The table lists the maximum atomic spin moment and substitution energy of 13 point defects in crystals that contain manganese, calculated with PBEsol in VASP.

| crystal | crystal structure | defect | max. spin moment of an atom (μB) | substitution energy (eV) |
|---|---|---|---|---|
| MgMnS3 | R-3 | V-doped, cell of 30 atoms | 2.66 | -0.56 |
| MnS | rock salt | Cr-doped, cell of 32 atoms | 3.92 | -0.06 |
| Mn3SnC | Pm-3m | N-doped, cell of 35 atoms | 1.03 | -1.01 |
| MnAuSb | half-Heusler | Fe-doped, cell of 24 atoms | 4.14 | 0.84 |
| MnO2 | rutile | V-doped, cell of 24 atoms | 2.50 | -2.38 |
| MnPt | P4/mmm | V-doped, cell of 32 atoms | 3.49 | -0.26 |
| Mn2TeSe | P-6m2 | Sb-doped, cell of 36 atoms | 3.77 | 1.11 |
| MnGaCo2 | Heusler | Cr-doped, cell of 32 atoms | 2.72 | 0.48 |
| MnPdGe | P-62m | Co-doped, cell of 27 atoms | 3.46 | 0.39 |
| MnMoO4 | P2/c | Cr-doped, cell of 24 atoms | 2.82 | 0.32 |
| MnPd2 | Pnma | Ti-doped, cell of 24 atoms | 3.80 | -1.49 |
| MnNiP | P-62m | As-doped, cell of 27 atoms | 2.34 | 1.08 |
| Mn4Al11 | P-1 | Fe-doped, cell of 30 atoms | 2.19 | 0.81 |

The maximum atomic spin moment ranges from 1.03 μB for N-doped Mn3SnC to 4.14 μB for Fe-doped MnAuSb. The substitution energy does not rise or fall with the maximum atomic spin moment in any consistent manner here.